We ran r2SCAN calculations in VASP 6.6.1 for 6 point defects in crystals that contain antimony. The table shows the resulting change in volume per atom and maximum atomic spin moment.

| crystal | crystal structure | defect | change in volume (%) | max. spin moment of an atom (μB) |
|---|---|---|---|---|
| K2TaSbO6 | P4/mmm | 8.33% N | 1.3 | 0.55 |
| CdSb2O6 | P-31m | Mo-doped, cell of 27 atoms | -0.2 | 0.79 |
| Li2TaSbO6 | R3 | Mo-doped, cell of 40 atoms | -0.3 | 0.80 |
| Al2In2Sb3As | Pmm2 | 25% Ti | -1.0 | 0.93 |
| InSb | zinc blende | Fe-doped, cell of 32 atoms | -1.7 | 3.51 |
| YPtSb | half-Heusler | 25% V | -3.8 | 2.07 |

Of all entries, K2TaSbO6 with 8.33% N has the largest change in volume per atom, 1.3 %. YPtSb with 25% V has the smallest one, -3.8 %. In this table, the change in volume per atom tends to drop as the maximum atomic spin moment rises.

The tendency does not hold for Fe-doped InSb compared with YPtSb with 25% V. Fe-doped InSb has the larger maximum atomic spin moment, 3.51 μB against 2.07 μB. Its change in volume per atom of -1.7 % is still larger than the -3.8 % of YPtSb with 25% V. 3 crystals in the table contain oxygen. Their mean change in volume per atom is 0.3 %, compared with -2.2 % for the remaining ones.